For 13 crystals that contain phosphorus, the density, volume per atom and static permittivity were calculated with r2SCAN+D3(BJ)-ATM, using the unnamed plane-wave code, and are given below.

| crystal | density (g/cm³) | volume per atom (Å³) | static relative permittivity |
|---|---|---|---|
| ZrHfP2I2 (Pm) | 5.8 | 27.9 | 16.6 |
| Ga2SbP (I-42d) | 5.1 | 23.8 | 13.8 |
| Ga2AsP (I-42d) | 4.8 | 21.2 | 12.2 |
| B2AsP (P-4m2) | 4.2 | 12.5 | 9.1 |
| GaP (zinc blende) | 4.2 | 20.0 | 11.3 |
| GaP (wurtzite) | 4.2 | 20.0 | 11.0 |
| MgCdSn2P4 (I-4) | 4.1 | 25.0 | 11.7 |
| CdSiP2 (I-42d) | 4.0 | 21.0 | 12.0 |
| Al2AsP (Pmn2_1) | 3.1 | 21.5 | 9.8 |
| BP (zinc blende) | 3.0 | 11.6 | 8.8 |
| Ca2PH3O6 (P-62m) | 2.8 | 10.3 | 11.5 |
| AlP (zinc blende) | 2.4 | 20.4 | 9.4 |
| AlP (wurtzite) | 2.4 | 20.4 | 9.5 |

Crystals with a higher static permittivity mostly had a larger volume per atom as well. Ca2PH3O6 and AlP (zinc blende) went against this. With a static permittivity of 11.5, Ca2PH3O6 exceeded AlP (zinc blende), at 9.4, yet the volume per atom of Ca2PH3O6 was 10.3 Å³ and thus smaller than the 20.4 Å³ of AlP (zinc blende). Of the crystals in the table, ZrHfP2I2 had the highest static permittivity, at 16.6, and BP the lowest, at 8.8.